Crystals that contain antimony and their calculated density, volume per atom, formation energy and maximum zone-centre phonon frequency without LO shift

For 10 crystals that contain antimony, the density, volume per atom, formation energy and maximum zone-centre phonon frequency without LO shift were obtained from SevenNet-l3i5 calculations in SevenNet and are collected in the following table.

| crystal | density (g/cm³) | volume per atom (Å³) | formation energy (eV/atom) | max. phonon at Γ, no LO shift (cm⁻¹) |
|---|---|---|---|---|
| GaTlSb2 (P-4m2) | 6.2 | 34.443 | −0.0218 | 179 |
| In2SbP (P-4m2) | 5.1 | 31.359 | −0.1580 | 303 |
| AlInSbP (Pmm2) | 4.4 | 28.072 | −0.2580 | 365 |
| Ca3Al2GaSb (Imm2) | 3.2 | 27.061 | −0.4943 | 347 |
| Pt4Bi7Sb (R3) | 12.5 | 26.156 | −0.2681 | 148 |
| Al3Ga2Sb2P3 (R3m) | 3.8 | 24.075 | −0.3308 | 417 |
| LaSb3O9 (C222_1) | 4.5 | 18.449 | −1.5350 | 804 |
| Ba6Na2BiSbO12 (R-3) | 6.0 | 17.646 | −2.1803 | 557 |
| AlCo2Ag2Sb (P3m1) | 8.0 | 16.790 | −0.0294 | 329 |
| Ag3SbO4 (P-43n) | 6.6 | 15.984 | −0.5499 | 608 |

- Of all entries, GaTlSb2 shows the highest formation energy (−0.0218 eV/atom) and Ba6Na2BiSbO12 the lowest (−2.1803 eV/atom).
- A tendency for the formation energy to be lower in crystals whose maximum zone-centre phonon frequency without LO shift is higher can be seen in the table.
- A deviation is observed for AlCo2Ag2Sb compared with Pt4Bi7Sb. Its maximum zone-centre phonon frequency without LO shift is higher (329 cm⁻¹ against 148 cm⁻¹), but its formation energy (−0.0294 eV/atom) is higher than that of Pt4Bi7Sb (−0.2681 eV/atom).
- A mean formation energy of −1.4217 eV/atom is obtained for the 3 crystals that contain oxygen, and one of −0.2229 eV/atom for the remaining crystals.